## Data set on crystals of two elements, with degree of spin polarisation near the Fermi level, maximum atomic spin moment and density of states near the Fermi level

The values below were calculated, not measured. They cover degree of spin polarisation near the Fermi level, maximum atomic spin moment and density of states near the Fermi level for 15 crystals of two elements and were obtained with PBEsol in GPAW 26.7.0. Relaxation of the structures had been done with PBE, ahead of the calculations listed here. Unlike the other columns, the mean atomic mass followed directly from the formula.

| crystal | structure | mean atomic mass (u) | degree of spin polarisation (%) | max. spin moment of an atom (μB) | DOS within 0.2 eV of the Fermi level (states/eV per atom) |
|---|---|---|---|---|---|
| Mg7V | Fm-3m | 27.6 | 9.9 | 2.379 | 0.76 |
| FeO | P4_2/mmc | 35.9 | 64.9 | 2.068 | 0.96 |
| FeO | rock salt | 35.9 | 98.7 | 3.537 | 0.65 |
| Fe3Si | Fm-3m | 48.9 | 6.6 | 2.498 | 0.79 |
| Fe4Co3 | R3 | 57.2 | 49.9 | 2.497 | 1.07 |
| FeCo9 | P-6m2 | 58.6 | 58.9 | 2.321 | 0.95 |
| CoCu | I4_1/amd | 61.2 | 66.1 | 1.638 | 0.97 |
| Co3Pd | Cu3Au type | 70.8 | 75.4 | 1.818 | 1.15 |
| Ni2Rh | CdI2 type | 73.4 | 42.2 | 0.758 | 1.66 |
| LuNi5 | P6/mmm | 78.1 | 17.4 | 0.288 | 1.17 |
| MnPd | R-3m | 80.7 | 51.7 | 3.644 | 0.74 |
| CoPd | R-3m | 82.7 | 74.6 | 1.939 | 1.15 |
| Co2Au | I4/mmm | 104.9 | 66.8 | 1.746 | 0.88 |
| MnBi | NiAs type | 132.0 | 1.8 | 3.451 | 0.49 |
| VPt3 | Cu3Au type | 159.0 | 73.1 | 1.365 | 1.15 |

Of the crystals listed, MnPd had the largest maximum atomic spin moment, 3.644 μB, and LuNi5 the smallest maximum atomic spin moment, 0.288 μB. In most pairs of crystals, the one with the higher density of states near the Fermi level had the smaller maximum atomic spin moment. Against this tendency, Fe4Co3 had a higher density of states near the Fermi level than Co2Au (1.07 states/eV per atom and 0.88 states/eV per atom) but a larger maximum atomic spin moment (2.497 μB and 1.746 μB). A further case was recorded for CoPd and CoCu. Of the two, CoPd had the higher density of states near the Fermi level, at 1.15 states/eV per atom against 0.97 states/eV per atom. Its maximum atomic spin moment, however, was larger: 1.939 μB for CoPd against 1.638 μB for CoCu. A similar density of states near the Fermi level (1.17 states/eV per atom for LuNi5, 1.15 states/eV per atom for CoPd) did not mean a similar maximum atomic spin moment, which came out as 0.288 μB and 1.939 μB.